# Computed maximum atomic spin moment and gap between filled and empty levels of nitrogen-doped crystals

The values in this table are maximum atomic spin moment and gap between filled and empty levels for 6 nitrogen-doped crystals, calculated in the unnamed plane-wave code at the r2SCAN level. Before these calculations, the structures had been relaxed with a different method, PBE.

```
crystal	crystal structure	defect	max. spin moment of an atom (μB)	gap between filled and empty levels (eV)
ZrTiPb2O6	P4mm	N-doped, cell of 40 atoms	0.55	0.000
Na6MgO4	P6_3mc	N-doped, cell of 44 atoms	0.66	1.117
Nb2O5	Pbam	N-doped, cell of 28 atoms	0.56	1.203
HfSiO4	I4_1/amd	N-doped, cell of 36 atoms	0.53	1.458
LuGaIn2O6	R3	N-doped, cell of 40 atoms	0.64	1.462
ZrHf3O8	P1	N-doped, cell of 24 atoms	0.64	1.687
```

N-doped ZrHf3O8 has the largest gap between filled and empty levels, at 1.687 eV, while N-doped ZrTiPb2O6 has the smallest, at 0.000 eV. Comparing the maximum atomic spin moment with the gap between filled and empty levels across the table, no obvious trend shows up.